Computed mean nearest-neighbour distance, minimum direct gap and density for a set of crystals of space group Pm that contain oxygen

This table shows the mean nearest-neighbour distance, minimum direct gap and density of 12 crystals of space group Pm that contain oxygen. None of the values is measured: all were calculated in VASP with PBEsol.

```
crystal	mean nearest-neighbour distance (Å)	minimum direct gap (eV)	density (g/cm³)
La2ScAlO6	1.993	3.84	5.0
HfTiGe2O8	1.814	3.51	4.1
Ca2ZrSnO6	2.091	3.04	4.7
CaZrTiPbO6	2.012	2.92	6.0
ZrHfSnPb3O9	2.100	2.84	9.1
Sc3AlO6	1.984	2.58	3.7
BaTi2PbO6	2.025	1.97	7.1
Rb2Se2SN2O3	1.771	1.18	3.1
Mg3Zn2CdO6	1.987	1.12	4.5
MgSn3O4	2.042	1.12	4.9
TaNb2AsO10	1.846	0.71	5.4
Mg3CdHg4O8	2.046	0.20	7.8
```

For these crystals the density does not follow the minimum direct gap in any clear way. If we take the 3 crystals that contain magnesium, their mean minimum direct gap is 0.81 eV. For the remaining crystals it is 2.51 eV.